Density of states near the Fermi level and volume per atom of crystals that contain oxygen

Below are 6 crystals that contain oxygen with their density of states near the Fermi level and volume per atom. The values come from HISS+SOC calculations run in the unnamed code. The mean atomic mass comes from the formula alone, not from the calculations.

```
crystal  structure  DOS within 0.2 eV of the Fermi level (states/eV per atom)  mean atomic mass (u)  volume per atom (Å³)
PdRuO2        R-3m                                                        0.7                 59.87                  11.7
Ba2IrO4     I4/mmm                                                        0.2                 75.84                  15.1
IrO2        rutile                                                        0.2                 74.74                  10.4
PdIrO2        R-3m                                                        0.1                 82.66                  12.4
PdRhO2        R-3m                                                        0.1                 60.33                  11.8
CoPdO2        R-3m                                                        0.1                 49.34                  10.1
```

In most pairs of crystals, the one with the higher mean atomic mass also has the larger volume per atom. Compare IrO2 with PdRuO2. With 74.74 u against 59.87 u, IrO2 has the higher mean atomic mass. Its volume per atom, however, is smaller, at 10.4 Å³ against 11.7 Å³. The mean atomic mass of Ba2IrO4 is 75.84 u, close to the 74.74 u of IrO2. The volume per atom, however, is 15.1 Å³ for Ba2IrO4 and 10.4 Å³ for IrO2.